**Change in volume per atom and substitution energy of carbon-doped crystals that contain phosphorus**

The table below lists the change in volume per atom and substitution energy of 12 carbon-doped crystals that contain phosphorus, all calculated with PET-OMat-S in UPET.

```
crystal    crystal structure                                                              defect  change in volume (%)  substitution energy (eV)
Al2PN                    R3m                                           C-doped, cell of 28 atoms                 -4.48                     0.680
InB2AsP2               I-4m2                                           C-doped, cell of 30 atoms                 -3.37                     1.334
Al4AsP3                 Amm2  C-doped, −1.2% biaxial strain in the (001) plane, cell of 32 atoms                 -2.43                     1.388
Au2P3                   C2/m                                           C-doped, cell of 30 atoms                 -2.11                     1.592
Ga2PN                   P3m1                                           C-doped, cell of 36 atoms                 -0.13                     1.620
Al3As2P                 Imm2                                           C-doped, cell of 30 atoms                 -3.44                     1.958
TaWMo3P5                P3m1                                           C-doped, cell of 40 atoms                 -1.26                     2.158
GaAlP2                   R3m                                           C-doped, cell of 28 atoms                 -3.25                     2.443
AlGa3P4                P-4m2                                           C-doped, cell of 32 atoms                 -2.90                     2.515
GaInP2                    Pm                                           C-doped, cell of 24 atoms                 -3.56                     2.710
TiZn3AgP4              P-43m                                           C-doped, cell of 36 atoms                 -2.43                     2.894
Na4HgP2                 R-3m                                           C-doped, cell of 28 atoms                 -3.06                     4.448
```

The largest change in volume per atom belongs to C-doped Ga2PN (-0.13 %), the smallest to C-doped Al2PN (-4.48 %). Sorting by change in volume per atom tells little about substitution energy. The two look unrelated in this set. Splitting the table: 5 crystals contain aluminium, and their mean change in volume per atom is -3.30 %, against -2.27 % for the remaining ones. Defect energies are given for neutral defects, with atoms exchanged with the pure elements.